Net spin moment per atom and density of states near the Fermi level of crystals of space group P4mm

This section reports calculated net spin moment per atom and density of states near the Fermi level for 14 crystals of space group P4mm. All values come from PBE calculations carried out in GPAW.

| crystal | net moment per atom (μB) | DOS within 0.2 eV of the Fermi level (states/eV per atom) |
|---|---|---|
| FeCo3Ni3Pd | 1.263 | 1.15 |
| CoNi2Cu | 0.691 | 1.08 |
| MnCoNi3Pd3 | 1.051 | 1.08 |
| Fe2CoNi2Pt5 | 1.085 | 1.08 |
| Ti2CoCu | 0.192 | 1.02 |
| AlCdCoRu | 0.307 | 1.00 |
| Fe2Co3Ni3 | 1.505 | 0.79 |
| FeNi | 1.596 | 0.77 |
| TiCoRuW | 0.209 | 0.74 |
| MnFe3Pd2Pt2 | 1.757 | 0.69 |
| Mn2ZnPt | 1.642 | 0.62 |
| Li3Mn2Zn3 | 0.901 | 0.62 |
| MnAlNiAg | 0.767 | 0.54 |
| Al5Co2PtRu2 | 0.030 | 0.42 |

Within this set, knowing the net spin moment per atom of a crystal says little about its density of states near the Fermi level.